**Calculated density of states near the Fermi level and maximum atomic spin moment of crystals of three elements**

Listed below are 8 crystals of three elements together with their density of states near the Fermi level and maximum atomic spin moment. These quantities were computed at the LDA level, and PySCF was used for all calculations. All calculations were performed on geometries previously relaxed with rev-vdW-DF2.

```
crystal	structure	DOS within 0.2 eV of the Fermi level (states/eV per atom)	max. spin moment of an atom (μB)
Re2Te3Se	P3m1	1.0	0.00
ReWS4	P-6m2	0.6	0.00
ReWSe4	P-6m2	0.6	0.00
MnFeSe2	P-4m2	0.7	2.20
MoSn2S6	C2/m	0.5	0.31
FeNiSe2	P-4m2	0.9	1.69
VReSe4	P-6m2	0.9	0.48
Zn2CrSe4	P-42m	0.4	2.29
```

For the crystals in the table, the density of states near the Fermi level gives no clear indication of the maximum atomic spin moment.